Notes on maximum atomic spin moment and band gap of crystals that contain manganese

For 9 crystals that contain manganese I calculated the maximum atomic spin moment and band gap with MS2, using VASP 6.6.1. The results are in the table. The structures were relaxed beforehand with r2SCAN, not with the method used here. The mean atomic mass needs no calculation beyond the formula itself.

\begin{tabular}{lrrrr}
\hline
crystal & structure & mean atomic mass (u) & max. spin moment of an atom (μB) & band gap (eV) \\
\hline
La2Mn2Se2O3 & I4/mmm & 66 & 4.289 & 1.1 \\
Ba2MnMoO6 & Fm-3m & 52 & 1.177 & 0.0 \\
ZrMnO3 & R3c & 39 & 4.429 & 2.6 \\
MnCuO2 & P-1 & 38 & 3.587 & 1.1 \\
MnNi2O4 & spinel & 34 & 3.586 & 0.0 \\
MnCr2O4 & spinel & 32 & 4.351 & 1.7 \\
TiMnO3 & R-3 & 30 & 4.425 & 1.8 \\
MnSiO3 & R-3 & 26 & 4.474 & 3.2 \\
LiVMnF6 & P4\_2nm & 25 & 4.592 & 1.1 \\
\hline
\end{tabular}

Sorting by band gap roughly sorts by maximum atomic spin moment too, since larger band gaps tend to come with larger maximum atomic spin moments. One pair that does not fit is TiMnO3 (band gap 1.8 eV, maximum atomic spin moment 4.425 μB) and LiVMnF6 (band gap 1.1 eV, maximum atomic spin moment 4.592 μB). The band gap of TiMnO3 is larger, and still its maximum atomic spin moment is smaller.